The shear modulus, volume per atom and elastic constant C11 in this table were calculated for 14 elemental crystals with r2SCAN. The calculations were run in the unnamed code.

```
crystal        shear modulus (GPa)  volume per atom (Å³)  C11 (GPa)
Li (fcc)                       5.4                  21.0       15.4
Ca (fcc)                       9.0                  43.1       22.5
Y (fcc)                       17.6                  33.1       50.1
Sc (fcc)                      17.9                  25.1       61.8
Sn (P6_3/mmc)                 25.4                  35.4       80.2
Zr (fcc)                      33.9                  23.3      113.8
Hf (fcc)                      50.2                  22.4      142.1
Si (I4/mmm)                   50.7                  21.3      152.0
Ge (diamond)                  54.7                  22.8      125.7
Si (R-3)                      70.9                  18.2      195.9
Rh (fcc)                     165.9                  13.7      451.6
Re (fcc)                     202.5                  14.8      590.2
C (I4/mmm)                   443.1                   6.0      972.2
C (diamond)                  548.8                   5.6     1112.5
```

Taken as a whole, the table shows a tendency for the volume per atom to be smaller in crystals whose elastic constant C11 is higher. Sn goes against this trend. Its elastic constant C11 is higher than that of Li, 80.2 GPa against 15.4 GPa. Yet its volume per atom is larger, 35.4 Å³ against 21.0 Å³. At 43.1 Å³, the volume per atom of Ca is the largest listed here. The smallest value, 5.6 Å³, is that of C (diamond).